**Results for molybdenum-doped crystals: maximum atomic spin moment, density of states near the Fermi level and change in volume per atom**

This section reports maximum atomic spin moment, density of states near the Fermi level and change in volume per atom of 6 molybdenum-doped crystals, computed with r2SCAN in the unnamed code.

| crystal | crystal structure | defect | max. spin moment of an atom (μB) | DOS within 0.4 eV of the Fermi level (states/eV per atom) | change in volume (%) |
|---|---|---|---|---|---|
| La2BiO2 | I4/mmm | Mo-doped, cell of 25 atoms | 3.83 | 0.096 | 2.910 |
| Mn2CoNi9 | P4/mmm | Mo-doped, cell of 48 atoms | 3.71 | 0.758 | 0.618 |
| FeNi3 | Cu3Au type | Mo-doped, cell of 32 atoms | 3.28 | 0.669 | 0.953 |
| Al3FeCo4 | Im-3m | Mo-doped, cell of 32 atoms | 2.91 | 0.329 | 1.774 |
| CrIr3 | Cu3Au type | Mo-doped, cell of 32 atoms | 2.48 | 0.695 | 0.670 |
| VO2 | P4_2/mnm | Mo-doped, cell of 24 atoms | 1.22 | 0.370 | 2.841 |

Mo-doped Mn2CoNi9 has the highest density of states near the Fermi level in this set (0.758 states/eV per atom). The lowest value is that of Mo-doped La2BiO2 (0.096 states/eV per atom). In general, the change in volume per atom is smaller where the density of states near the Fermi level is higher. The relation is a tendency, not a rule. The tendency does not hold for Mo-doped VO2 compared with Mo-doped Al3FeCo4. With a higher density of states near the Fermi level (0.370 states/eV per atom, against 0.329 states/eV per atom for Mo-doped Al3FeCo4), Mo-doped VO2 has a larger change in volume per atom, 2.841 % against 1.774 %.